### Crystals of space group I-4: calculated band gap and density

We calculated the band gap and density of 10 crystals of space group I-4 using PBE as implemented in VASP 6.6.1, and the results are collected in the following table. Unlike the other columns, the mean atomic mass was obtained from the formula rather than from the calculations.

```
crystal	band gap (eV)	mean atomic mass (u)	density (g/cm³)
Hg2GeSe4	0.407	113	6.621
Cu2HgSnSe4	0.000	95	6.173
AlGaCu2Te4	0.524	92	5.400
NaLiGa2Te4	1.486	85	4.236
BaSrAu4O8	1.441	81	8.867
BeCdSn2P4	0.730	60	4.362
ZrHfSn2O8	2.961	53	7.517
YScTa2O8	3.839	52	7.238
ScAl2InN4	2.445	34	4.385
Mg4ScNbO8	3.535	26	3.126
```

The band gap ranges from 0.000 eV for Cu2HgSnSe4 to 3.839 eV for YScTa2O8. A lower mean atomic mass is mostly found in crystals whose band gap is larger. Not all pairs follow the trend. For NaLiGa2Te4, the band gap is larger than for BeCdSn2P4 (1.486 eV against 0.730 eV), while the mean atomic mass of NaLiGa2Te4 (85 u) is higher than that of BeCdSn2P4 (60 u). A mean band gap of 3.273 eV is found for the 3 crystals that contain scandium, against 1.078 eV for the remaining crystals.